### Crystals that contain strontium, computed volume per atom and maximum zone-centre phonon frequency without LO shift

Calculations with PET-MAD-S 1.6+D3(BJ) in UPET 0.3.1 gave volume per atom and maximum zone-centre phonon frequency without LO shift for 14 crystals that contain strontium. The results are listed below. Some of these crystals exist only on paper. Calculations of this kind cannot tell which ones can be made.

| crystal | structure | volume per atom (Å³) | max. phonon at Γ, no LO shift (cm⁻¹) |
|---|---|---|---|
| SrC2 | C2/m | 19.1 | 1923.62 |
| SrGaSiH | P3m1 | 18.3 | 1122.78 |
| SrRu2O6 | P-31m | 13.4 | 659.90 |
| SrHfO3 | R3m | 13.8 | 599.64 |
| SrLi4Se2F2 | P4/mmm | 21.3 | 462.83 |
| Sr2CaF6 | P-3m1 | 15.2 | 378.02 |
| SrCa2F6 | Immm | 14.2 | 368.20 |
| BaSr3F8 | R-3m | 16.9 | 358.21 |
| Na4SrTe2F2 | P4/mmm | 29.7 | 245.98 |
| SrPbI2F2 | R-3m | 28.6 | 241.34 |
| Sr2SeCl2 | Ibam | 34.4 | 218.21 |
| SrPbAsBr | Pmm2 | 42.8 | 182.92 |
| SrCaSbI | P4/mmm | 35.1 | 177.95 |
| BaSrBi | Imm2 | 41.0 | 115.23 |

SrPbAsBr has the largest volume per atom in the table, 42.8 Å³. The smallest volume per atom belongs to SrRu2O6, with 13.4 Å³. A larger volume per atom mostly goes with a lower maximum zone-centre phonon frequency without LO shift. SrC2 and SrCa2F6 break the trend. The volume per atom is larger for SrC2 (19.1 Å³) than for SrCa2F6 (14.2 Å³). The maximum zone-centre phonon frequency without LO shift is higher for SrC2 (1923.62 cm⁻¹) than for SrCa2F6 (368.20 cm⁻¹).